Computed elastic constant C11, density, bulk modulus and lattice parameter a of crystals with the rock-salt structure that contain tellurium

The table lists the elastic constant C11, density, bulk modulus and lattice parameter a of 7 crystals with the rock-salt structure that contain tellurium, which we calculate with PBEsol in GPAW.

```
crystal  C11 (GPa)  density (g/cm³)  bulk modulus (GPa)   a (Å)
CaTe         94.34              4.5               40.78  6.2975
MgTe        101.09              4.9               50.22  5.9023
ScTe        180.31              5.9               71.61  5.7952
YTe         179.66              6.4               69.62  6.0713
LaTe        160.88              6.8               62.25  6.3849
CdTe        103.68              7.4               57.27  5.9851
LuTe        192.59              9.6               73.91  5.9474
```

Sorting the crystals by the elastic constant C11 gives exactly the same order as sorting them by the bulk modulus. The bulk modulus reaches its maximum for LuTe (73.91 GPa) and its minimum for CaTe (40.78 GPa).